We used GPAW 26.7.0 with PBEsol to calculate the work function, density of states near the Fermi level and surface energy of 6 films with (10-10) faces that contain antimony. The table shows what came out.

| crystal | crystal structure | film | work function (eV) | DOS within 0.2 eV of the Fermi level (states/eV per atom) | surface energy (J/m²) |
|---|---|---|---|---|---|
| CrFeSb2(10-10) | P-3m1 | 10.2 Å | 4.59 | 0.9 | 1.338 |
| PdSb(10-10) | NiAs type | 10.6 Å | 4.62 | 0.6 | 0.848 |
| Na2Li4InSb(10-10) | R-3m | 5.6 Å | 2.94 | 0.4 | 0.524 |
| Cr3NiSb4(10-10) | P-3m1 | 3.4 Å | 4.61 | 0.7 | 1.014 |
| CrPdSb2(10-10) | P-3m1 | 3.5 Å | 4.83 | 0.7 | 0.861 |
| CrPtSb2(10-10) | P-3m1 | 14.3 Å | 4.73 | 0.5 | 0.834 |

Looking at the density of states near the Fermi level, the two ends are CrFeSb2(10-10) (0.9 states/eV per atom) and Na2Li4InSb(10-10) (0.4 states/eV per atom). Most of the time, the crystals whose surface energy is higher are also the ones whose density of states near the Fermi level is higher.